The values in the following table are volume per atom and density for 10 crystals that contain zirconium, all computed with CHGNet 0.3.0 in the chgnet package.

| crystal | volume per atom (Å³) | density (g/cm³) |
|---|---|---|
| ZrSi3O8 (P3) | 18.9 | 2.223 |
| KLaZr2O6 (Pmma) | 14.4 | 5.255 |
| ZrTiCo2Si4 (Pm) | 13.6 | 5.624 |
| ZrV (CsCl type) | 18.4 | 6.408 |
| ZrHfTi2Si4Ge4 (C222) | 16.6 | 6.421 |
| ZrTi2PbO6 (R32) | 12.2 | 6.684 |
| Zr2HfNbO8 (Pmm2) | 11.5 | 7.028 |
| ZrHfO4 (P4/mmm) | 11.1 | 8.302 |
| ZrCo2 (cubic Laves) | 13.7 | 8.431 |
| ZrHf3O8 (P-42m) | 11.4 | 9.136 |

Broadly, a higher density comes with a smaller volume per atom in this table, although the pattern is not strict. For ZrV and KLaZr2O6 the order is different: ZrV has the higher density (6.408 g/cm³ versus 5.255 g/cm³), while its volume per atom (18.4 Å³) is larger than that of KLaZr2O6 (14.4 Å³). The higher density of ZrV compared with KLaZr2O6 is explained by atomic mass alone. Its atoms weigh 71 u on average, against 46 u for KLaZr2O6, and this outweighs its larger volume per atom, because density is mean atomic mass over volume per atom. Of all entries, ZrSi3O8 shows the largest volume per atom (18.9 Å³) and ZrHfO4 the smallest (11.1 Å³). The mean volume per atom is 16.4 Å³ for the 3 crystals that contain silicon and 13.2 Å³ for the rest.